Below are 16 crystals of space group I-4m2 with their elastic constant C33 and longitudinal speed of sound. The values come from Stillinger-Weber calculations in LAMMPS 22 Jul 2025.

| crystal | C33 (GPa) | longitudinal speed of sound (km/s) |
|---|---|---|
| Hg5TeSe2S2 | 74.35 | 3.120 |
| Zn3Hg2Te5 | 65.37 | 3.252 |
| ZnCd2Te2Se | 72.96 | 3.695 |
| Zn3Te2Se | 90.74 | 4.311 |
| ZnCd2S3 | 106.13 | 4.997 |
| Cd7Se2S5 | 101.45 | 4.632 |
| Zn5TeSe2S2 | 106.42 | 5.045 |
| ZnCd2Te3 | 65.44 | 3.525 |
| Cd5TeSe2S2 | 88.23 | 4.144 |
| Cd2HgTe2Se | 67.69 | 3.320 |
| CdHg4S5 | 95.55 | 3.809 |
| Hg3TeS2 | 77.48 | 3.170 |
| Hg5Te3Se2 | 61.28 | 2.857 |
| Hg3Se2S | 76.80 | 3.218 |
| Cd3Te2Se | 70.10 | 3.611 |
| Zn2HgTe3 | 66.25 | 3.308 |

On the whole, the elastic constant C33 is higher where the longitudinal speed of sound is higher. ZnCd2Te3 and Hg5TeSe2S2 go against this: ZnCd2Te3 has the higher longitudinal speed of sound (3.525 km/s against 3.120 km/s), yet its elastic constant C33 is lower (65.44 GPa against 74.35 GPa). The longitudinal speed of sound decreases steadily down the group in Zn5TeSe2S2 5.045 km/s, Cd5TeSe2S2 4.144 km/s, Hg5TeSe2S2 3.120 km/s. The mean longitudinal speed of sound is 3.257 km/s over the 8 crystals that contain mercury and 4.245 km/s over the remainder.